The table below lists the change in volume per atom and distance to the site's neighbours of 15 point defects in crystals that contain indium, all calculated with r2SCAN in the unnamed code.

| crystal | crystal structure | defect | change in volume (%) | mean distance to neighbours (Å) |
|---|---|---|---|---|
| Zr2InN | P6_3/mmc | P-doped, cell of 32 atoms | 2.9 | 2.445 |
| In7As4P3 | R3 | Ge-doped, cell of 28 atoms | 0.1 | 2.599 |
| InAs | zinc blende | Cd-doped, cell of 32 atoms | -0.2 | 2.635 |
| InTe | I4/mcm | Se-doped, +1% biaxial strain in the (001) plane, cell of 32 atoms | -0.4 | 2.638 |
| Al2InSb3 | Cm | Ge-doped, cell of 24 atoms | 0.7 | 2.753 |
| In6As5P | P3m1 | Se-doped, cell of 48 atoms | 0.9 | 2.756 |
| In7SbAs6 | I-4m2 | 7.14% Sn | 1.0 | 2.763 |
| InPt7 | Fm-3m | Ga-doped, cell of 64 atoms | -0.5 | 2.769 |
| Al3In3Sb5As | Pmm2 | Sn-doped, cell of 24 atoms | 1.0 | 2.800 |
| InPd3 | I4/mmm | Pt-doped, cell of 32 atoms | 0.1 | 2.831 |
| Al3In4Sb7 | Cm | Bi-doped, cell of 42 atoms | 0.4 | 2.868 |
| GaInSb2 | P3m1 | Pb-doped, cell of 36 atoms | 1.1 | 2.920 |
| Ca4In4SbAs3 | R3m | P-doped, cell of 48 atoms | -1.2 | 2.960 |
| InSb | zinc blende | Y-doped, cell of 32 atoms | 1.1 | 2.976 |
| In | I4/mmm | 6.25% Gd | -0.8 | 3.336 |

Sorting the crystals by distance to the site's neighbours reveals no consistent pattern in their change in volume per atom. The crystals P-doped Ca4In4SbAs3 and Y-doped InSb have nearly the same distance to the site's neighbours (2.960 Å and 2.976 Å), but clearly different values of change in volume per atom (-1.2 % and 1.1 %).